The table below lists the minimum direct gap, ionisation energy and electron affinity of 14 films with (11-20) faces, calculated with HSEsol in VASP. Before these calculations, all structures had been relaxed using PBEsol.

```
crystal,crystal structure,film,minimum direct gap (eV),ionisation energy (eV),electron affinity (eV)
ScCuS2(11-20),P3m1,3.7 Å,2.835,6.1,3.33
Ga2AsP(11-20),R3m,3.9 Å,2.619,5.9,3.51
SnPbTeSe(11-20),R3m,8.8 Å,1.209,4.9,3.76
MgZn3O4(11-20),R3m,4.8 Å,3.390,6.9,3.49
MgZnTe2(11-20),R3m,6.6 Å,2.748,6.0,3.47
Hg2TeSe(11-20),R3m,9.0 Å,1.175,5.6,4.40
ZnCdHgTe3(11-20),P3m1,6.7 Å,1.997,5.6,3.65
KNaI2(11-20),R-3m,9.4 Å,4.399,6.3,1.89
GaIn2As3(11-20),P3m1,4.2 Å,2.358,5.6,3.44
SiGeSn2(11-20),R3m,"8.6 Å, H-capped",1.648,4.9,3.41
Ga4InSbAs4(11-20),R3m,8.3 Å,1.661,5.3,3.82
In3As2P(11-20),P3m1,6.4 Å,1.354,5.4,4.49
MgZnNF(11-20),P-6m2,7.0 Å,2.672,5.4,2.90
Al2PN(11-20),P3m1,5.2 Å,2.440,5.9,3.66
```

A higher ionisation energy tends to go with a larger minimum direct gap, although the relation is not strict. The tendency does not hold for Hg2TeSe(11-20) and Ga4InSbAs4(11-20): Hg2TeSe(11-20) has the higher ionisation energy of the two, 5.6 eV against 5.3 eV, but its minimum direct gap, 1.175 eV, is smaller than that of Ga4InSbAs4(11-20), 1.661 eV. Among these crystals, KNaI2(11-20) shows the largest minimum direct gap (4.399 eV), while Hg2TeSe(11-20) shows the smallest (1.175 eV).